Crystals of space group Pn-3m that contain oxygen and their band gaps

LDA calculations performed in SIESTA 5.4.2 provide the band gaps of the 6 crystals of space group Pn-3m that contain oxygen collected here. The crystal structures used here had previously been relaxed with r2SCAN. Of the quantities in the table, the mean atomic mass alone is fixed by the formula and is not a calculated result.

| crystal | band gap (eV) | mean atomic mass (u) |
|---|---|---|
| Na3LiO2 | 2.5 | 18.0 |
| K3LiO2 | 1.6 | 26.0 |
| LiCu3O2 | 0.0 | 38.3 |
| Cu2O | 0.5 | 47.7 |
| Rb3LiO2 | 1.0 | 49.2 |
| LiAg3O2 | 0.0 | 60.4 |

In the series Na3LiO2 2.5 eV, K3LiO2 1.6 eV, Rb3LiO2 1.0 eV, in which a single element is replaced by those below it in the same group, the band gap decreases at every step. Band gap and mean atomic mass are negatively correlated in this set: crystals whose band gap is larger mostly have a lower mean atomic mass. Compared with LiCu3O2, Rb3LiO2 combines a larger band gap (1.0 eV versus 0.0 eV) with a higher mean atomic mass (49.2 u versus 38.3 u), contrary to the tendency stated above.